# Crystals of space group Pmn2_1, computed mean nearest-neighbour distance and density

For 10 crystals of space group Pmn2_1, mean nearest-neighbour distance and density were calculated with PET-OMAD-S, using UPET. The results are tabulated below. Atomic masses were taken from the formulas. They are not calculation output.

```
crystal   mean atomic mass (u)  mean nearest-neighbour distance (Å)  density (g/cm³)
InAlSb2                  96.33                               2.6993             5.05
In2PBr                   85.13                               2.6379             5.35
Cu3PSe4                  67.19                               2.3120             5.60
In2SbAs                 106.58                               2.6811             5.66
WSiC2                    58.99                               1.9167             8.52
NiPtSi2                  77.49                               2.3479             9.58
InNi2Bi                 110.30                               2.5966            10.79
CuAg2Pb                 121.62                               2.7785            11.11
NiPtGe2                  99.76                               2.4224            11.22
InCoAuBi                144.93                               2.6332            12.08
```

- Mean nearest-neighbour distance and mean atomic mass tend to rise together: where mean nearest-neighbour distance is larger, mean atomic mass is usually higher.
- Compare InAlSb2 and InNi2Bi: mean nearest-neighbour distance is 2.6993 Å and 2.5966 Å, mean atomic mass is 96.33 u and 110.30 u. So InAlSb2 has the larger mean nearest-neighbour distance but the lower mean atomic mass.
- With mean nearest-neighbour distance of 2.6379 Å and 2.6332 Å, In2PBr and InCoAuBi are near twins in that respect. In mean atomic mass they differ: 85.13 u and 144.93 u.